Calculated volume per atom and band gap of crystals that contain tin

The table summarizes PBE+D3(BJ) results from Quantum ESPRESSO for the volume per atom and band gap of 10 crystals that contain tin. The mean atomic mass is not a calculated result but follows directly from the chemical formula.

```
crystal,volume per atom (Å³),band gap (eV),mean atomic mass (u)
SnF4 (I4/mmm),13.856,3.139,38.94
SnSbCl (P3m1),29.947,0.000,91.97
AuSn4 (Ccce),25.168,0.000,134.36
MgSnS2 (I4mm),21.074,1.218,51.78
Ba2SrSnH8 (P4mm),15.261,0.000,40.75
GeSnSe4 (P2/m),23.799,0.000,84.54
Sn4Te3SeS4 (P3m1),25.875,0.000,88.74
MgCd2SnO4 (Amm2),14.908,0.633,53.98
BaSnF4 (P4/nmm),17.594,3.540,55.34
SnO (Cmce),17.393,1.175,67.35
```

The largest volume per atom in the table belongs to SnSbCl (29.947 Å³), and the smallest to SnF4 (13.856 Å³). There is a general trend for the mean atomic mass to be higher where the volume per atom is larger. Still, there are departures from the trend, such as MgSnS2 and SnO. Here MgSnS2 has the larger volume per atom, at 21.074 Å³ against 17.393 Å³, while its mean atomic mass is lower, at 51.78 u against 67.35 u.

As a rule, PBE+D3(BJ) gives band gaps that are smaller than the measured values.